**Elastic constant C33, bulk modulus and mean nearest-neighbour distance of crystals of space group R3**

This table holds calculated elastic constant C33, bulk modulus and mean nearest-neighbour distance for 13 crystals of space group R3. The method was SevenNet-0, and the program SevenNet.

\begin{tabular}{lrrr}
\hline
crystal & C33 (GPa) & bulk modulus (GPa) & mean nearest-neighbour distance (Å) \\
\hline
MgZn5Te6 & 66 & 41.0 & 2.6897 \\
Si4GeSn3 & 80 & 53.4 & 2.5151 \\
La2TiBiO6 & 47 & 64.9 & 2.1315 \\
ScIn3O6 & 197 & 155.6 & 2.1299 \\
LiHf2InO6 & 140 & 107.1 & 2.0602 \\
Y2AlInO6 & 138 & 127.2 & 2.0357 \\
Lu2ScAlO6 & 196 & 159.6 & 2.0155 \\
ScGa3O6 & 279 & 190.4 & 1.9626 \\
Li7HfO6 & 128 & 76.5 & 1.9578 \\
Al3BiO6 & 258 & 159.3 & 1.9343 \\
Mg2ZrSiO6 & 193 & 143.0 & 1.9003 \\
ScAl3O6 & 336 & 203.2 & 1.8981 \\
Zn2SiSnO6 & 286 & 199.6 & 1.8876 \\
\hline
\end{tabular}

The bulk modulus ranges from 41.0 GPa for MgZn5Te6 to 203.2 GPa for ScAl3O6. A higher elastic constant C33 mostly goes together with a higher bulk modulus in this table.

Against the tendency, MgZn5Te6 shows a higher elastic constant C33 than La2TiBiO6 (66 GPa against 47 GPa) together with a lower bulk modulus (41.0 GPa against 64.9 GPa). Along ScAl3O6 203.2 GPa, ScGa3O6 190.4 GPa, ScIn3O6 155.6 GPa, where a single element moves down its group, the bulk modulus decreases from each member to the next.

The calculations do not establish that every one of these crystals can be produced. Some of them exist only on paper.